## Band gap, ionisation energy and surface energy calculated for films that contain sulfur

Using VASP 6.6.1 with PBEsol, we computed the band gap, ionisation energy and surface energy of 7 films that contain sulfur. The results are listed in the table.

| crystal | crystal structure | film | band gap (eV) | ionisation energy (eV) | surface energy (J/m²) |
|---|---|---|---|---|---|
| NaBiS2(11-20) | R-3m | 12.0 Å | 1.596 | 4.8 | 0.503 |
| TlS(101) | I4/mcm | 5.1 Å | 1.270 | 4.9 | 0.232 |
| BaSeS3(001) | P2_1/m | 20.4 Å | 0.921 | 4.9 | 0.185 |
| Zn3TeSeS(100) | Imm2 | 8.1 Å | 1.538 | 5.3 | 0.361 |
| Hg4TeSeS2(010) | Cm | 6.5 Å | 0.780 | 5.3 | 0.201 |
| ZnCd2S3(100) | C2 | 18.0 Å | 1.561 | 6.0 | 0.454 |
| Mg2Zn2SeS3(11-20) | P3m1 | 7.9 Å | 2.674 | 6.1 | 0.501 |

- Of all the crystals in the table, Mg2Zn2SeS3(11-20) had the largest band gap (2.674 eV), and Hg4TeSeS2(010) had the smallest band gap (0.780 eV).
- When the crystals were compared, those with a higher surface energy mostly also had a larger band gap.
- The trend was broken by NaBiS2(11-20) and Mg2Zn2SeS3(11-20): although the surface energy of NaBiS2(11-20) (0.503 J/m²) was higher than that of Mg2Zn2SeS3(11-20) (0.501 J/m²), its band gap (1.596 eV) was smaller than that of Mg2Zn2SeS3(11-20) (2.674 eV).